**Crystals of space group I-42m: mean nearest-neighbour distance, maximum zone-centre phonon frequency without LO shift and formation energy**

The data set covers 8 crystals of space group I-42m. Their mean nearest-neighbour distance, maximum zone-centre phonon frequency without LO shift and formation energy are computed values, from PET-MAD-S 1.6 calculations run in UPET.

<table>
<tr><th>crystal</th><th>mean nearest-neighbour distance (Å)</th><th>max. phonon at Γ, no LO shift (cm⁻¹)</th><th>formation energy (eV/atom)</th></tr>
<tr><td>Al2GaBN4</td><td>1.7238</td><td>797.2</td><td>-1.164</td></tr>
<tr><td>AlGaIn2S4</td><td>2.4656</td><td>459.7</td><td>-0.814</td></tr>
<tr><td>Zn2AlCuS4</td><td>2.2884</td><td>421.9</td><td>-1.007</td></tr>
<tr><td>AlGaIn2Se4</td><td>2.5901</td><td>380.4</td><td>-0.693</td></tr>
<tr><td>AlCd2AuSe4</td><td>2.4921</td><td>340.2</td><td>-0.669</td></tr>
<tr><td>ZnAu2GeS4</td><td>2.3351</td><td>333.9</td><td>-0.307</td></tr>
<tr><td>AlGaIn2Te4</td><td>2.8289</td><td>323.1</td><td>-0.425</td></tr>
<tr><td>CdAu2SnTe4</td><td>2.7605</td><td>170.3</td><td>-0.208</td></tr>
</table>

As a rule, though not without exception, a higher maximum zone-centre phonon frequency without LO shift is accompanied by a lower formation energy in this set. AlGaIn2S4 and Zn2AlCuS4 go against this tendency. The maximum zone-centre phonon frequency without LO shift of AlGaIn2S4 is higher (459.7 cm⁻¹ compared with 421.9 cm⁻¹), but its formation energy, at -0.814 eV/atom, is higher than the -1.007 eV/atom of Zn2AlCuS4. CdAu2SnTe4 has the highest formation energy of all entries, at -0.208 eV/atom. At the other end is Al2GaBN4, with -1.164 eV/atom. The series AlGaIn2S4 -0.814 eV/atom, AlGaIn2Se4 -0.693 eV/atom, AlGaIn2Te4 -0.425 eV/atom replaces one element by the next member of its group each time, and the formation energy increases throughout.

Whether each of these crystals can be made is not shown by the calculations, and some of them exist only on paper.